Crystals that contain zinc: band gaps

Values for band gaps of 7 crystals that contain zinc come from r2SCAN0 calculations run in VASP. The crystal structures used here were relaxed with PBEsol first. Mean atomic mass comes straight from the formula, not from the calculations.

| crystal | band gap (eV) | mean atomic mass (u) |
|---|---|---|
| ZnCd2Hg2Te5 (Imm2) | 1.649 | 132.94 |
| La2TiZnO6 (R-3) | 5.857 | 48.71 |
| Na2ZnSnO4 (P1) | 4.180 | 36.76 |
| MgZn2CdO4 (P3m1) | 3.016 | 41.43 |
| ZnCd2Hg2S5 (Imm2) | 2.371 | 85.17 |
| La2ZrZnO6 (R-3) | 6.848 | 53.04 |
| ZnCd2Hg2Se5 (Imm2) | 1.719 | 108.62 |

- Where the band gap is larger, the mean atomic mass is mostly lower.
- An exception: La2ZrZnO6 has a larger band gap than Na2ZnSnO4 (6.848 eV, 4.180 eV), and still its mean atomic mass is higher (53.04 u, 36.76 u).
- Mean band gap: 2.189 eV for the 4 crystals that contain cadmium, 5.628 eV for the others.
- The band gap ranges from 1.649 eV for ZnCd2Hg2Te5 to 6.848 eV for La2ZrZnO6.